Calculated density and lattice parameter a for crystals with the cubic perovskite structure

Using VASP at the LAK level, we computed the density and lattice parameter a of 10 crystals with the cubic perovskite structure. The table collects these results.

| crystal | density (g/cm³) | a (Å) |
|---|---|---|
| CsPbCl3 | 4.0 | 5.6935 |
| CsPbI3 | 4.5 | 6.4136 |
| CsCaBr3 | 3.7 | 5.7010 |
| KPbCl3 | 3.2 | 5.6953 |
| MgAgF3 | 5.2 | 3.9131 |
| ZrGeO3 | 4.9 | 4.1506 |
| ZrCdO3 | 5.9 | 4.1349 |
| CsPbF3 | 5.9 | 4.8257 |
| CsPbBr3 | 4.5 | 5.9733 |
| KTaO3 | 6.9 | 4.0129 |

Compare the density with the lattice parameter a: where the first is higher, the second is usually smaller. A counterexample is found in CsPbI3 and KPbCl3: 4.5 g/cm³ against 3.2 g/cm³ in density, so CsPbI3 has the higher density, but 6.4136 Å against 5.6953 Å in lattice parameter a, so its lattice parameter a is larger.

Of the crystals in the table, KTaO3 has the highest density, 6.9 g/cm³, and KPbCl3 has the lowest, 3.2 g/cm³. Averaged over the 3 crystals that contain oxygen, the density is 5.9 g/cm³. For the remaining crystals the average is 4.4 g/cm³.